Point defects in crystals that contain germanium: change in volume per atom and distance to the site's neighbours

This table holds change in volume per atom and distance to the site's neighbours for 17 point defects in crystals that contain germanium, all calculated in UPET at the PET-MAD-S 1.6 level.

| crystal | crystal structure | defect | change in volume (%) | mean distance to neighbours (Å) |
|---|---|---|---|---|
| Si2Ge3Pb | Imm2 | 3.7% As | 0.2 | 2.593 |
| Si2GeSn | P-6m2 | Bi-doped, cell of 32 atoms | 0.8 | 2.686 |
| Ru2SiGe | P4/mmm | Al-doped, cell of 32 atoms | −0.3 | 2.607 |
| Ni4Pt3SiGe3 | P3m1 | 11.1% Sb | 2.2 | 2.621 |
| GeO2 | rutile | 25% Sb | 8.9 | 2.006 |
| Si6GeSn | P-42m | Sb-doped, cell of 32 atoms | 1.4 | 2.600 |
| Si3Ge2 | C2/m | 8.33% Co | −1.3 | 2.269 |
| ThNi2Ge2 | I4/mmm | 10% Sb, +0.75% biaxial strain in the (001) plane | 1.3 | 2.586 |
| Si3Ge5 | P3m1 | In-doped, cell of 32 atoms | 1.5 | 2.543 |
| Ge3C2S2 | P3 | Sb-doped, cell of 28 atoms | 2.9 | 2.597 |
| Si9Ge | Cm | 11.1% B | −8.3 | 2.084 |
| Si5Ge | I-4m2 | Sb-doped, cell of 30 atoms | 1.9 | 2.593 |
| SiGe2Sn | P-4m2 | In-doped, cell of 32 atoms | −0.2 | 2.597 |
| SiGe6Sn5 | P31m | As-doped, cell of 36 atoms | 0.4 | 2.671 |
| GeSn7 | P-43m | Ga-doped, cell of 32 atoms | −0.2 | 2.681 |
| SiGe15 | Pm | 3.33% P | −0.2 | 2.446 |
| Ge | diamond | Al-doped, cell of 32 atoms | 0.0 | 2.451 |

At the top of the change in volume per atom range is GeO2 with 25% Sb with 8.9 %. At the bottom is Si9Ge with 11.1% B with −8.3 %. In this set, distance to the site's neighbours does not follow change in volume per atom in any clear way.